This table contains 15 crystals that contain zinc together with their elastic constant C33, shear modulus, maximum zone-centre phonon frequency without LO shift and elastic constant C44. None of the values were taken from elsewhere, since I calculated all of them with MACE-MPA-0 in MACE.

```
crystal     structure  C33 (GPa)  shear modulus (GPa)  max. phonon at Γ, no LO shift (cm⁻¹)  C44 (GPa)
Ba2ZnHgO4      P4/mmm      87.62                 23.8                                   596         15
MgZn4S5           I-4      87.86                 27.3                                   328         41
ZnCu2SnO4         I-4     129.74                 15.8                                   512         23
Zn3CdO4         P-4m2     139.47                 32.3                                   510         46
Ca2MgZn2O5        R3m     169.79                 19.9                                   571          8
Mg3ZnO4          R-3m     313.36                 90.6                                   579         74
Zn3TeO6            R3     196.09                 38.5                                   647         27
LiZnFe2As2       P4mm     155.47                 36.2                                   387         28
Y6ZnInC2       P4/mmm     140.31                 50.8                                   442         50
ZnBeS2           P3m1     183.52                 39.1                                   517         32
Zn4Ga2O7     P6_3/mmc     251.67                 45.6                                   609         46
MgZn5TeS5        P3m1     117.94                 19.6                                   347         13
Mg2ZnS3          P3m1     105.36                 22.2                                   367         18
Mn3Zn2Al       P4/mmm     148.83                 66.2                                   299        112
ZnNiPCl         I-4m2     114.77                 11.1                                   351          7
```

- At the top of the range for shear modulus is Mg3ZnO4 with 90.6 GPa, and at the bottom is ZnNiPCl with 11.1 GPa.
- In general I found that a higher elastic constant C44 goes together with a higher shear modulus, but not in every case.
- For MgZn4S5 and Zn3TeO6, the relation is reversed. The elastic constant C44 of MgZn4S5 is higher (41 GPa against 27 GPa), but its shear modulus is lower (27.3 GPa against 38.5 GPa).